A look at the gap between filled and empty levels and maximum atomic spin moment of point defects in crystals that contain aluminium

For this comparison I took 8 point defects in crystals that contain aluminium and calculated their gap between filled and empty levels and maximum atomic spin moment with HSE06, using VASP. All structures were first relaxed with r2SCAN, and the calculations start from those.

| crystal | crystal structure | defect | gap between filled and empty levels (eV) | max. spin moment of an atom (μB) |
|---|---|---|---|---|
| ScAlO3 | R3c | 25% Zr | 0.00 | 0.56 |
| Sc2AlInN4 | I-4m2 | Cd-doped, cell of 32 atoms | 0.00 | 0.09 |
| AlN | wurtzite | Li-doped, cell of 72 atoms | 0.00 | 0.45 |
| Al2In2As3P | Fmm2 | 10% Hg | 0.02 | 0.11 |
| Sc3Al4GaN8 | Cm | Al vacancy (site 1 of 4), cell of 31 atoms | 1.61 | 0.31 |
| Al3As2P | Imm2 | Ti-doped, cell of 30 atoms | 1.79 | 0.91 |
| Al2O3 | R-3c | Te-doped, cell of 40 atoms | 1.91 | 0.64 |
| LaAlO3 | R-3c | 7.14% Ru | 2.15 | 0.81 |

The gap between filled and empty levels and the maximum atomic spin moment largely move in step: the larger the one, the larger the other, as a rule. Al2In2As3P with 10% Hg and ScAlO3 with 25% Zr break the pattern. With 0.02 eV, Al2In2As3P with 10% Hg has the larger gap between filled and empty levels (against 0.00 eV for ScAlO3 with 25% Zr), while its maximum atomic spin moment of 0.11 μB is smaller than the 0.56 μB of ScAlO3 with 25% Zr.